## Calculated elastic constant C12, elastic constant C33 and maximum zone-centre phonon frequency without LO shift of crystals that contain yttrium

We calculate the elastic constant C12, elastic constant C33 and maximum zone-centre phonon frequency without LO shift of 10 crystals that contain yttrium with PET-OMat-S, using UPET 0.3.1, and collect the results in the table below.

| crystal | structure | C12 (GPa) | C33 (GPa) | max. phonon at Γ, no LO shift (cm⁻¹) |
|---|---|---|---|---|
| Y3Sc2Al2N7 | R3m | 125 | 388.01 | 635 |
| YSc4N5 | I4/mmm | 76 | 362.20 | 622 |
| YSc4InN6 | P4mm | 65 | 265.45 | 627 |
| YGaIn2O6 | P-6m2 | 144 | 205.94 | 653 |
| YNbPd | I4mm | 47 | 131.79 | 190 |
| Y3Te3N | P-62m | 28 | 107.17 | 604 |
| TbYZn4 | P6/mmm | 50 | 87.61 | 191 |
| YInAg | I4mm | 49 | 85.45 | 136 |
| YMn2Sb2 | P-3m1 | 35 | 73.75 | 198 |
| Y2MgSiS6 | P-6m2 | 63 | 64.15 | 470 |

The table shows a tendency for the maximum zone-centre phonon frequency without LO shift to increase with the elastic constant C12. A comparison of TbYZn4 and Y3Te3N runs against this tendency. TbYZn4 has the higher elastic constant C12 of the two (50 GPa against 28 GPa), while its maximum zone-centre phonon frequency without LO shift (191 cm⁻¹) is lower than that of Y3Te3N (604 cm⁻¹). The 4 crystals that contain nitrogen have a mean maximum zone-centre phonon frequency without LO shift of 622 cm⁻¹, and the others have one of 306 cm⁻¹. The maximum zone-centre phonon frequency without LO shift spans from 136 cm⁻¹ for YInAg to 653 cm⁻¹ for YGaIn2O6.

The protocol does not test whether every crystal here can be made. Some are known only from calculations.